Computed band gap and net spin moment per atom for crystals of three elements

Below are 9 crystals of three elements. The band gap and net spin moment per atom shown for them are HSE06 results from VASP. Before these calculations, the crystal structures had been relaxed. The method for that was PBE. The mean atomic mass is not a calculated result. It follows directly from the formula.

```
crystal,structure,band gap (eV),mean atomic mass (u),net moment per atom (μB)
Mn2PI,Cm,1.9,66.94,0.0
MnNiO3,R-3,2.5,32.33,1.0
CeTeO,P3m1,0.0,94.57,0.0
DyAlO3,R-3c,4.9,47.50,1.0
MgMnS2,Cm,2.3,35.84,1.2
LaGdO3,P3m1,5.5,68.83,1.4
CaMn2Sb2,P-3m1,0.9,78.69,0.0
LaCeBr6,P-6,4.0,94.81,0.1
K2ReI6,Fm-3m,2.0,113.98,0.3
```

Put the net spin moment per atom next to the band gap. Where the net spin moment per atom is larger, the band gap is mostly larger as well. Compare MgMnS2 with LaCeBr6. The net spin moment per atom is 1.2 μB for MgMnS2 and 0.1 μB for LaCeBr6. The band gap is 2.3 eV for MgMnS2 and 4.0 eV for LaCeBr6. So here the trend breaks, since the band gap of MgMnS2 is smaller. Look at the 4 crystals that contain oxygen. On average their net spin moment per atom is 0.8 μB. For the rest it is 0.3 μB.